**Point defects in crystals that contain oxygen, calculated distance to the site's neighbours, change in volume per atom and maximum gap near the Fermi level**

Listed here are 9 point defects in crystals that contain oxygen and their distance to the site's neighbours, change in volume per atom and maximum gap near the Fermi level, each value calculated by VASP with r2SCAN.

```
crystal     crystal structure                      defect  mean distance to neighbours (Å)  change in volume (%)  max. gap near the Fermi level (eV)
LaCuTeO                P4/nmm  As-doped, cell of 32 atoms                            2.421                  -1.3                               1.407
MgO                 rock salt                     6.25% F                            2.211                   3.4                               5.107
ZrO2                 P4_2/nmc  Pb-doped, cell of 24 atoms                            2.106                   2.0                               3.079
ScTaO4                   P2/c                      25% Hf                            2.078                   1.4                               4.427
Ta2NbSbO10                 Cm                       10% N                            2.002                  -1.1                               1.272
SrTiO3       cubic perovskite  Ga-doped, cell of 35 atoms                            1.975                   0.1                               2.634
MgZn2O3                P2_1/m  Al-doped, cell of 24 atoms                            1.965                   1.3                               2.158
HfTi2GeO8                  P3                     4.17% N                            1.960                   0.7                               2.680
WO3                    P4/nmm  Te-doped, cell of 32 atoms                            1.900                  -1.4                               1.342
```

On the whole, maximum gap near the Fermi level follows change in volume per atom: the larger the change in volume per atom, the larger the maximum gap near the Fermi level, with exceptions. One exception: the change in volume per atom of Pb-doped ZrO2 is larger than that of ScTaO4 with 25% Hf, 2.0 % against 1.4 %, yet its maximum gap near the Fermi level, 3.079 eV, is smaller than 4.427 eV.